Calculated band gaps for crystals of space group C222

We calculated the band gaps of 8 crystals of space group C222 with r2SCAN+rVV10, using VASP, and collect the values below. Before these calculations, all structures were relaxed with a different method, PBE. No calculation was needed for the mean atomic mass, which follows from the formula.

```
crystal     mean atomic mass (u)  band gap (eV)
TiSi2O6                     22.2            4.6
Si2SnO6                     30.1            3.7
Zr2HfTiO8                   44.7            3.4
Hf2GeO6                     58.4            4.8
Ta2CrSi6                    64.7            0.0
W2MoSi6                     70.2            0.0
Zr2HfTiSe8                  86.7            0.0
CuPdSn8                    112.0            0.0
```

In most pairs of crystals, the one with the higher mean atomic mass has the smaller band gap. Compare Hf2GeO6 and Si2SnO6: the mean atomic mass is 58.4 u for Hf2GeO6 and 30.1 u for Si2SnO6, while the band gap is 4.8 eV and 3.7 eV. Against the tendency, the band gap of Hf2GeO6 is larger. The mean band gap is 4.1 eV for the 4 crystals that contain oxygen and 0.0 eV for the remaining ones.